# Computed minimum direct gaps of crystals that contain gallium

For 11 crystals that contain gallium, we calculated the minimum direct gaps with LDA, using VASP. The results are given below. All structures used here were relaxed beforehand with PBEsol. The mean atomic mass follows from the formula alone and does not depend on the calculations.

| crystal | mean atomic mass (u) | minimum direct gap (eV) |
|---|---|---|
| LiGaO2 (I4_1/amd) | 27.17 | 3.739 |
| GaAlN2 (P3m1) | 31.18 | 2.885 |
| Sc2GaN3 (P-6m2) | 33.61 | 0.828 |
| LiGaS2 (Pna2_1) | 35.20 | 2.816 |
| Ga5BP6 (Cm) | 45.44 | 1.417 |
| GaInN2 (P3m1) | 53.14 | 0.339 |
| Al2Ga3As5 (R3m) | 63.77 | 0.716 |
| Ga3Fe (P4_2/mnm) | 66.25 | 0.610 |
| Ga3AlAs4 (R3m) | 66.98 | 0.545 |
| Al2GaIn2As5 (Cm) | 72.79 | 0.454 |
| Al2Ga3Sb5 (R3m) | 87.19 | 0.256 |

The minimum direct gap is largest for LiGaO2 (3.739 eV) and smallest for Al2Ga3Sb5 (0.256 eV). Where the mean atomic mass is higher, the minimum direct gap is usually smaller. Compared with GaInN2, Ga3Fe has a higher mean atomic mass (66.25 u against 53.14 u) but a larger minimum direct gap (0.610 eV against 0.339 eV), contrary to the trend.